## Computed minimum direct gaps of crystals with the wurtzite structure

We calculated minimum direct gaps for 9 crystals with the wurtzite structure. The runs used WC in GPAW. Results are in the table. The crystal structures were relaxed beforehand with PBEsol. Unlike the other columns, mean atomic mass is not a calculated value. It is set by the formula.

```
crystal  mean atomic mass (u)  minimum direct gap (eV)
BP                       20.9                     2.80
CdS                      72.2                     1.07
AlN                      20.5                     4.13
BeO                      12.5                     7.45
ZnSe                     72.2                     1.26
AlSb                     74.4                     0.99
AlP                      29.0                     2.33
CdTe                    120.0                     0.68
AlAs                     51.0                     1.72
```

Crystals with a higher mean atomic mass mostly have a smaller minimum direct gap. Moving down the group in AlN 4.13 eV, AlP 2.33 eV, AlAs 1.72 eV, AlSb 0.99 eV, the minimum direct gap decreases every time. The minimum direct gap of BeO is the largest in the set (7.45 eV). The minimum direct gap of CdTe is the smallest (0.68 eV).